### Calculated mean nearest-neighbour distance and band gap of films with (11-20) faces

Below are 6 films with (11-20) faces with their mean nearest-neighbour distance and band gap. All values were calculated with PBE using Quantum ESPRESSO 7.5.

| crystal | crystal structure | film | mean nearest-neighbour distance (Å) | band gap (eV) |
|---|---|---|---|---|
| CdGeN2(11-20) | R3m | 5.0 Å | 1.9051 | 0.362 |
| GaSe(11-20) | NiAs type | 13.4 Å | 2.6968 | 0.000 |
| MnCoPb(11-20) | P6_3/mmc | 4.5 Å | 2.5464 | 0.000 |
| ScAlAs2(11-20) | R-3m | 5.7 Å | 2.6121 | 0.000 |
| Ba2Ca3Si10(11-20) | – | 10 Å, Ba at the surface | 2.6201 | 0.000 |
| MgPb3(11-20) | P-6m2 | 3.5 Å | 3.1936 | 0.000 |

The band gap and the mean nearest-neighbour distance mostly move in opposite directions, so a larger band gap usually means a smaller mean nearest-neighbour distance.